Films that contain selenium: ionisation energy and band gap

This table holds calculated values of the ionisation energy and band gap for 7 films that contain selenium. The calculations were done in VASP at the HSE06+D3(BJ) level. We take the crystal structures as relaxed earlier with PBE.

```
crystal          crystal structure    film  ionisation energy (eV)  band gap (eV)
Cd2SeS(11-20)                 P3m1   4.3 Å                   6.633          3.173
Zn2CdSe2S(010)                  Cm   6.1 Å                   6.394          2.834
ZnSe(10-10)               wurtzite  14.0 Å                   6.311          2.609
CdSe(10-10)               wurtzite   7.6 Å                   6.275          2.192
CdHgSeS(11-20)                P3m1   8.6 Å                   6.401          2.008
Bi3SbTe5Se(010)                 Cm   8.6 Å                   5.471          1.463
HgSe(110)              zinc blende  15.5 Å                   5.782          0.685
```

Crystals with a higher ionisation energy mostly have a larger band gap as well, although this is a tendency rather than a strict rule. Compare CdHgSeS(11-20) with ZnSe(10-10). Although the ionisation energy of CdHgSeS(11-20) (6.401 eV) is higher than that of ZnSe(10-10) (6.311 eV), the band gap of CdHgSeS(11-20) (2.008 eV) is smaller than that of ZnSe(10-10) (2.609 eV). Among these crystals, Cd2SeS(11-20) has the largest band gap, at 3.173 eV, and HgSe(110) the smallest band gap, at 0.685 eV.